Table of electron affinity, band gap, ionisation energy and mean nearest-neighbour distance for films that contain nitrogen

This table holds calculated values for 13 films that contain nitrogen. It gives their electron affinity, band gap, ionisation energy and mean nearest-neighbour distance. r2SCAN+D3(BJ) in the unnamed plane-wave code was used.

\begin{tabular}{lrrrrrr}
\hline
crystal & crystal structure & film & electron affinity (eV) & band gap (eV) & ionisation energy (eV) & mean nearest-neighbour distance (Å) \\
\hline
CdCN2(11-20) & R-3m & 5.3 Å & 2.57 & 2.5 & 5.12 & 1.469 \\
Si3N4(0001) & P6\_3/m & 7.3 Å & 3.54 & 2.4 & 5.95 & 1.671 \\
MgGeN2(11-20) & P3m1 & 9.7 Å & 3.75 & 1.2 & 4.96 & 1.847 \\
GaAlN2(100) & P-4m2 & 7.9 Å & 3.42 & 2.3 & 5.71 & 1.863 \\
Ca2PN3(001) & Cmce & 16.8 Å & 1.26 & 3.0 & 4.27 & 1.880 \\
YGaIn2N4(010) & Cm & 3.6 Å & 2.52 & 1.8 & 4.29 & 1.955 \\
Sc4AlGaN6(010) & C2/m & 9.2 Å & 2.17 & 1.3 & 3.51 & 2.052 \\
NaScZn4N4(100) & P2/m & 17.3 Å & 2.55 & 1.2 & 3.75 & 2.055 \\
MgZn2N2(10-11) & P-3m1 & 5.1 Å & 3.19 & 0.5 & 3.72 & 2.062 \\
ScInN2(11-20) & R-3m & 8.2 Å & 3.70 & 0.3 & 4.01 & 2.172 \\
Sr2N(11-20) & R-3m & 7.6 Å & 1.95 & 0.2 & 2.12 & 2.374 \\
In5AsP3N(010) & Imm2 & 4.1 Å & 4.37 & 0.7 & 5.10 & 2.381 \\
La4S3N2(100) & Pnnm & 13.6 Å & 2.29 & 0.7 & 3.02 & 2.497 \\
\hline
\end{tabular}

Crystals with a larger band gap mostly have a smaller mean nearest-neighbour distance. Compare YGaIn2N4(010) and MgGeN2(11-20). YGaIn2N4(010) has a larger band gap, 1.8 eV against 1.2 eV. Yet its mean nearest-neighbour distance is larger, 1.955 Å against 1.847 Å. A further exception is La4S3N2(100) compared with ScInN2(11-20). The band gap of La4S3N2(100) is larger, 0.7 eV compared with 0.3 eV. Yet its mean nearest-neighbour distance, 2.497 Å, is larger than the 2.172 Å of ScInN2(11-20). The band gap ranges from 0.2 eV for Sr2N(11-20) to 3.0 eV for Ca2PN3(001).